Using VASP and PBE, we calculated the band gap, effective hole mass and formation energy for 12 crystals of space group Cm that contain sulfur, and the table shows the results. One property here is not a result of the calculations at all: the mean atomic mass follows from the formula alone.

```
crystal        band gap (eV)  hole mass (mₑ)  formation energy (eV/atom)  mean atomic mass (u)
Na4SiGeS5O             2.197             1.3                     −1.1183                 30.75
La4S5O                 2.156             0.7                     −2.3790                 73.19
Mg4ZnCd3Se3S5          1.762             0.6                     −1.0033                 56.07
Mg3Zn3Se5S             1.615             0.4                     −0.9749                 58.00
ZnCd5S6                1.125             0.3                     −0.6552                 68.32
Cd3SeS2                0.818             0.3                     −0.6250                 80.05
In2TeS                 0.799             0.9                     −0.3659                 97.32
Zn6TeS5                0.754             0.3                     −0.7074                 56.68
Zn3CdTe2SeS            0.658             0.2                     −0.5438                 84.35
Ga4TeSe2S              0.600             0.3                     −0.3816                 74.56
Ge2Sn2Te3S             0.453             0.1                     −0.2091                 99.69
Cd6Te5S                0.434             0.2                     −0.4661                112.04
```

- Of all the crystals here, Ge2Sn2Te3S has the highest formation energy (−0.2091 eV/atom) and La4S5O the lowest (−2.3790 eV/atom).
- The band gap generally moves against the formation energy. Crystals with a higher formation energy mostly show a smaller band gap, even if not all of them do.
- The trend does not hold for Cd3SeS2 and Zn6TeS5. With −0.6250 eV/atom against −0.7074 eV/atom, Cd3SeS2 is the one whose formation energy is higher, but its band gap is larger (0.818 eV against 0.754 eV).
- Among the 6 crystals that contain tellurium, the mean formation energy is −0.4456 eV/atom. The remaining crystals average −1.1260 eV/atom.

With PBE, calculated band gaps are usually lower than the measured ones.